Using SevenNet-0 within SevenNet, we calculated the shear modulus and bulk modulus of 8 crystals that contain tellurium. The results are collected in the table.

```
crystal            shear modulus (GPa)  bulk modulus (GPa)
Au2HgSiTe3S (Cm)                  3.65               21.20
BiSb3Te4Se2 (Pm)                  5.55               21.38
Sn4Te3SeS4 (Cm)                  10.19               25.09
FeCu2SiTe4 (Fmm2)                10.65               49.32
LuScTe2 (R-3m)                   19.09               56.72
PbTe (rock salt)                 21.40               37.56
MgZnTe2 (P4/mmm)                 23.05               58.62
Sc2TeO2 (I4/mmm)                 30.47               73.51
```

Of all entries, Sc2TeO2 shows the highest bulk modulus, 73.51 GPa, whereas the bulk modulus of Au2HgSiTe3S, 21.20 GPa, is the lowest. In general, the shear modulus is higher where the bulk modulus is higher, although the relation is not strict. A counterexample is given by FeCu2SiTe4 and PbTe. With a bulk modulus of 49.32 GPa, FeCu2SiTe4 exceeds PbTe (37.56 GPa) in this respect, but its shear modulus, 10.65 GPa, is lower than the 21.40 GPa found for PbTe.